Computed mean nearest-neighbour distance and surface energy across films that contain indium

The calculations used MACE-MPA-0 in MACE and cover 15 films that contain indium. For each, the table gives the mean nearest-neighbour distance and surface energy.

| crystal | crystal structure | film | mean nearest-neighbour distance (Å) | surface energy (J/m²) |
|---|---|---|---|---|
| YScIn2N4(11-20) | R-3m | 8.3 Å | 2.24 | 1.6 |
| Al3In2P5(100) | Imm2 | 8.0 Å | 2.38 | 0.7 |
| In5P3N2(11-20) | R3m | 3.9 Å | 2.26 | 0.4 |
| ScIn2Cu3O6(010) | C2/m | 4.9 Å | 1.90 | 0.9 |
| Ti2InN3(10-10) | P-3m1 | 10.6 Å | 2.00 | 1.1 |
| GaInP2(11-20) | R3m | 10.0 Å | 2.41 | 0.6 |
| GaIn2Te3(100) | C2/m | 19.2 Å | 2.97 | 0.2 |
| InTl(110) | Imma | 11.3 Å | 3.34 | 0.3 |
| InTe(10-10) | NiAs type | 7.5 Å | 3.08 | 0.2 |
| Al2GaIn2As5(11-20) | R3m | 6.2 Å | 2.51 | 0.5 |
| Ga2InAs3(11-20) | P3m1 | 6.3 Å | 2.49 | 0.5 |
| In3AsP2(100) | I-4m2 | 4.3 Å | 2.53 | 0.5 |
| InAgS2(100) | Pna2_1 | 10.5 Å | 2.47 | 0.3 |
| GaIn3P4(010) | Cm | 4.1 Å | 2.42 | 0.5 |
| In3SbAs2(11-20) | P3m1 | 6.6 Å | 2.68 | 0.4 |

A higher surface energy generally goes with a smaller mean nearest-neighbour distance, although not in every case. Al2GaIn2As5(11-20) and In5P3N2(11-20) run against this tendency. Al2GaIn2As5(11-20) has the higher surface energy of the two (0.5 J/m² against 0.4 J/m²), yet its mean nearest-neighbour distance is larger (2.51 Å against 2.26 Å). The mean surface energy is 1.0 J/m² among the 3 crystals that contain nitrogen and 0.5 J/m² among the others.